Each of the 10 crystals that contain chlorine in the table was calculated with GFN1-xTB in tblite 0.8.0, and the rows give the resulting elastic constant C33, elastic constant C44 and band gap.

\begin{tabular}{lrrr}
\hline
crystal & C33 (GPa) & C44 (GPa) & band gap (eV) \\
\hline
Cu5Cl4F (I4/mmm) & 137 & 1.85 & 0.5 \\
Ag5AuCl6 (R3) & 57 & 5.21 & 2.1 \\
CuAg3Cl4 (R-3m) & 93 & 23.95 & 0.8 \\
Ag2ICl (R-3m) & 55 & 17.70 & 1.5 \\
Cu2ICl (R-3m) & 98 & 25.02 & 1.0 \\
CuAg3Br2Cl2 (R-3m) & 82 & 19.51 & 1.2 \\
CuAgCl2 (R3m) & 77 & 6.10 & 1.7 \\
Cu5AuCl6 (R3) & 81 & 8.57 & 1.0 \\
CuCl (wurtzite) & 87 & 10.56 & 1.8 \\
Ag3Br2Cl (P-3m1) & 58 & 17.65 & 1.8 \\
\hline
\end{tabular}

Crystals with a larger band gap tend to have a lower elastic constant C33. CuCl and Ag2ICl go against this tendency: CuCl has the larger band gap (1.8 eV against 1.5 eV), yet its elastic constant C33 is higher, 87 GPa against 55 GPa.

A mean band gap of 1.1 eV is found for the 7 crystals that contain copper, compared with 1.8 eV for all others. In the band gap column, the top value is found for Ag5AuCl6 and the bottom value for Cu5Cl4F, 2.1 eV and 0.5 eV respectively.